# Minimum direct gap and formation energy of crystals that contain magnesium

We calculated the minimum direct gap and formation energy of 16 crystals that contain magnesium with PBE, using Quantum ESPRESSO 7.5, and the results are collected in the following table. The values of the mean atomic mass derive from the formula of each crystal, not from the calculations.

\begin{tabular}{lrrrr}
\hline
crystal & structure & mean atomic mass (u) & minimum direct gap (eV) & formation energy (eV/atom) \\
\hline
MgPbTeSe & R3m & 109.5 & 1.0 & -0.7179 \\
MgPbSeS & Pmm2 & 85.6 & 0.5 & -0.8186 \\
Mg2TiGeS6 & R3 & 36.1 & 0.4 & -0.9512 \\
Mg4CdSe5 & R3m & 60.4 & 1.6 & -1.1214 \\
Mg3TeSeS & Imm2 & 51.9 & 2.0 & -1.1550 \\
Mg6TeSe4S & P3m1 & 51.8 & 1.5 & -1.2029 \\
MgH4BrClO2 & Cm & 19.5 & 4.5 & -1.3052 \\
SrMgO4 & I422 & 29.3 & 2.7 & -1.4186 \\
BaMgTeO & R3m & 76.3 & 1.1 & -1.5214 \\
MgZn3O4 & P-43m & 35.6 & 1.3 & -1.7140 \\
Ba2MgBr6 & P-3m1 & 86.5 & 3.3 & -1.9652 \\
MgZnO2 & Pmc2\_1 & 30.4 & 2.1 & -2.0281 \\
Mg3Br4F2 & I4/mmm & 47.8 & 3.3 & -2.0781 \\
Mg2SnO4 & spinel & 33.0 & 2.0 & -2.1964 \\
MgNb2O6 & P4\_2/mnm & 34.0 & 2.2 & -2.7121 \\
MgSiO3 & Ibam & 20.1 & 4.8 & -2.7814 \\
\hline
\end{tabular}

For most of the crystals, a higher formation energy goes together with a smaller minimum direct gap. One departure from the trend involves MgH4BrClO2 and Mg2SnO4: MgH4BrClO2 has the higher formation energy of the two (-1.3052 eV/atom versus -2.1964 eV/atom) but the larger minimum direct gap (4.5 eV versus 2.0 eV). Of all entries, MgPbTeSe shows the highest formation energy, -0.7179 eV/atom, and MgSiO3 the lowest, -2.7814 eV/atom. Averaged over the 5 crystals that contain selenium, the formation energy is -1.0032 eV/atom, and over the others -1.8792 eV/atom.